We calculated the density of states near the Fermi level, outward shift of the neighbours and maximum shift of a host atom of 10 point defects in crystals that contain platinum with PBE, using VASP, and collect the results here.

```
crystal	crystal structure	defect	DOS within 0.4 eV of the Fermi level (states/eV per atom)	mean outward shift of neighbours (Å)	max. shift of a host atom (Å)
NaLiPt4	F-43m	Pt-on-Li antisite, cell of 24 atoms	0.6	-0.019	0.02
CuPt3	Cu3Au type	Cu-on-Pt antisite, cell of 32 atoms	0.9	-0.024	0.02
Fe6NiPt	Fm-3m	Pt vacancy, cell of 31 atoms	1.2	-0.074	0.07
NiPtTe2	P-3m1	Pt-on-Ni antisite, cell of 36 atoms	0.6	0.070	0.09
Al4CuPt	I422	Al-on-Pt antisite, cell of 24 atoms	0.4	0.029	0.11
PtTe2	CdI2 type	Te vacancy, cell of 26 atoms	0.4	0.062	0.11
PdPtGe	Pm	Pt vacancy (site 2 of 3), cell of 26 atoms	0.3	0.022	0.22
Li2Mg4NiPt	R-3m	Pt-on-Mg antisite (next to 4 Li, 1 Ni and 3 Pt), cell of 32 atoms	0.4	-0.065	0.26
KYPt2P2	Pmm2	P vacancy (site 1 of 2), cell of 23 atoms	0.5	0.357	0.57
Li2PtSb	F-43m	Sb vacancy, cell of 31 atoms	0.3	-0.377	0.90
```

On the whole, a higher density of states near the Fermi level goes with a smaller maximum shift of a host atom, but not in every case. The trend does not hold for the P vacancy in KYPt2P2 and the Al-on-Pt antisite in Al4CuPt. With 0.5 states/eV per atom against 0.4 states/eV per atom, the P vacancy in KYPt2P2 has the higher density of states near the Fermi level, and still its maximum shift of a host atom, at 0.57 Å, is larger than that of the Al-on-Pt antisite in Al4CuPt, at 0.11 Å.